### Calculated mean nearest-neighbour distance, maximum zone-centre phonon frequency without LO shift, bulk modulus and Young's modulus of elemental crystals

Calculations with r2SCAN+rVV10 in VASP 6.6.1 gave the mean nearest-neighbour distance, maximum zone-centre phonon frequency without LO shift, bulk modulus and Young's modulus of 6 elemental crystals, which are listed in the table.

<table>
<tr><th>crystal</th><th>mean nearest-neighbour distance (Å)</th><th>max. phonon at Γ, no LO shift (cm⁻¹)</th><th>bulk modulus (GPa)</th><th>Young's modulus (GPa)</th></tr>
<tr><td>As (R-3m)</td><td>2.521</td><td>261.0</td><td>43.76</td><td>73.5</td></tr>
<tr><td>Sn (diamond)</td><td>2.830</td><td>194.3</td><td>45.59</td><td>63.3</td></tr>
<tr><td>Ge (diamond)</td><td>2.454</td><td>301.5</td><td>75.40</td><td>132.5</td></tr>
<tr><td>Si (diamond)</td><td>2.352</td><td>519.6</td><td>98.60</td><td>167.8</td></tr>
<tr><td>C (R-3m)</td><td>1.419</td><td>1590.1</td><td>166.65</td><td>295.3</td></tr>
<tr><td>C (diamond)</td><td>1.542</td><td>1326.1</td><td>454.66</td><td>1175.7</td></tr>
</table>

Crystals with a higher Young's modulus mostly had a higher bulk modulus as well. As and Sn went against this tendency. As had the higher Young's modulus (73.5 GPa against 63.3 GPa), yet its bulk modulus (43.76 GPa) was lower than that of Sn (45.59 GPa). The highest bulk modulus in the table belonged to C (diamond) (454.66 GPa), the lowest to As (43.76 GPa).